For 14 crystals of space group I4mm, the Fermi velocity, density, formation energy and mean nearest-neighbour distance given here were computed with PBEsol, using the unnamed plane-wave code.

| crystal | mean Fermi velocity (×10⁵ m/s) | density (g/cm³) | formation energy (eV/atom) | mean nearest-neighbour distance (Å) |
|---|---|---|---|---|
| VCrN2 | 3.8 | 5.4 | -0.568 | 1.92 |
| VSiGe | 4.9 | 6.3 | -0.347 | 2.58 |
| ScVCd | 2.5 | 6.4 | 0.129 | 2.84 |
| ZrTiCu | 3.5 | 6.7 | -0.119 | 2.70 |
| TiVCd | 2.5 | 7.2 | 0.097 | 2.71 |
| AlCoAg | 4.2 | 8.0 | -0.097 | 2.49 |
| LuVCd | 2.1 | 9.1 | 0.251 | 2.94 |
| InNiAg | 6.8 | 9.9 | 0.019 | 2.65 |
| ZrHfCu | 4.1 | 10.0 | -0.150 | 2.80 |
| TiAlIr | 2.4 | 10.1 | -0.726 | 2.61 |
| TaSiGe | 7.9 | 10.3 | -0.373 | 2.71 |
| AlNiPt | 5.2 | 12.1 | -0.639 | 2.47 |
| HfWSi | 4.2 | 13.2 | -0.262 | 2.69 |
| TaWGe | 4.7 | 15.2 | 0.007 | 2.74 |

No crystal here exceeds LuVCd in formation energy, and none falls below TiAlIr, whose value of -0.726 eV/atom compares with 0.251 eV/atom for LuVCd. Crystals with a higher formation energy tend to have a larger mean nearest-neighbour distance as well, though the trend is not strict. Compare AlCoAg with TaSiGe. The former has the higher formation energy, -0.097 eV/atom against -0.373 eV/atom, but its mean nearest-neighbour distance is smaller, 2.49 Å against 2.71 Å.